We calculated the electron affinity, minimum direct gap and mean nearest-neighbour distance of 12 films with (10-10) faces. The method was PBE. The calculations ran in GPAW 26.7.0.

| crystal | crystal structure | film | electron affinity (eV) | minimum direct gap (eV) | mean nearest-neighbour distance (Å) |
|---|---|---|---|---|---|
| CdS(10-10) | wurtzite | 3.6 Å | 3.819 | 2.0 | 2.470 |
| PbS(10-10) | P6_3mc | 14.2 Å | 4.226 | 0.6 | 2.812 |
| K2TiF6(10-10) | P-3m1 | 20.2 Å | 2.628 | 4.8 | 2.103 |
| Ge2TeS(10-10) | – | 7 Å, S at the surface | 4.715 | 0.2 | 2.700 |
| ZnO(10-10) | wurtzite | 5.7 Å | 4.533 | 1.3 | 1.896 |
| AlN(10-10) | P6_3/mmc | 8.6 Å | 3.014 | 1.8 | 1.896 |
| HgSe(10-10) | P3_221 | 12.4 Å | 4.360 | 1.4 | 2.501 |
| CdSe(10-10) | wurtzite | 15.2 Å | 4.703 | 1.0 | 2.636 |
| NaS(10-10) | P-62m | 17.7 Å | 3.451 | 1.1 | 2.492 |
| Mg3Cd3Te2SeS3(10-10) | P31m | 19.5 Å | 4.368 | 1.5 | 2.537 |
| Sn2PbS3(10-10) | P-3m1 | 3.6 Å | 4.036 | 0.6 | 2.570 |
| ZnHgSe2(10-10) | P6_3mc | 7.3 Å | 4.689 | 0.7 | 2.484 |

Crystals with a larger minimum direct gap mostly have a smaller mean nearest-neighbour distance. The tendency does not hold for Mg3Cd3Te2SeS3(10-10) and ZnHgSe2(10-10). The minimum direct gap of Mg3Cd3Te2SeS3(10-10) is 1.5 eV, that of ZnHgSe2(10-10) is 0.7 eV. The mean nearest-neighbour distance of Mg3Cd3Te2SeS3(10-10) is 2.537 Å, that of ZnHgSe2(10-10) is 2.484 Å, so it is larger for Mg3Cd3Te2SeS3(10-10).